### Crystals of space group P-3m1: density, band gap and volume per atom

The table lists the density, band gap and volume per atom of 17 crystals of space group P-3m1, calculated with r2SCAN+D4 in VASP.

```
crystal	density (g/cm³)	band gap (eV)	volume per atom (Å³)
MgZn2Au3	12.84	0.000	16.08
Lu2SO2	8.94	3.557	15.38
Bi2Se	8.83	0.000	31.16
Bi2Te	8.71	0.000	34.66
BiTe	7.96	0.000	35.10
BiSe	7.93	0.000	30.15
LuF3	7.29	8.392	13.21
Pr2O3	7.24	0.274	15.13
La2O3	6.66	4.243	16.24
Ga2TeSe	5.19	0.966	27.70
BaMg2As2	4.18	1.427	26.71
SrMg2As2	3.83	1.710	24.77
CaMg2As2	3.43	1.652	23.07
Si2SeS3	3.34	1.339	19.19
Mg3H4O5	2.69	4.823	8.07
MgH2O2	2.49	5.306	7.78
CaH2O2	2.33	4.933	10.57
```

Band gap and volume per atom are negatively correlated in this set: crystals whose band gap is larger mostly have a smaller volume per atom. Compared with MgZn2Au3, BaMg2As2 combines a larger band gap (1.427 eV versus 0.000 eV) with a larger volume per atom (26.71 Å³ versus 16.08 Å³), contrary to the tendency stated above. SrMg2As2 and Pr2O3 form another such case. With 1.710 eV, SrMg2As2 has a larger band gap than Pr2O3 with 0.274 eV, but its volume per atom is larger, at 24.77 Å³ against 15.13 Å³. Among the entries, 4 crystals contain bismuth. Their mean volume per atom is 32.77 Å³, against 17.22 Å³ for the rest of the table. Replacing one element successively by those below it in its group raises the volume per atom at each step (CaMg2As2 23.07 Å³, SrMg2As2 24.77 Å³, BaMg2As2 26.71 Å³). The volume per atom ranges from 7.78 Å³ for MgH2O2 to 35.10 Å³ for BiTe.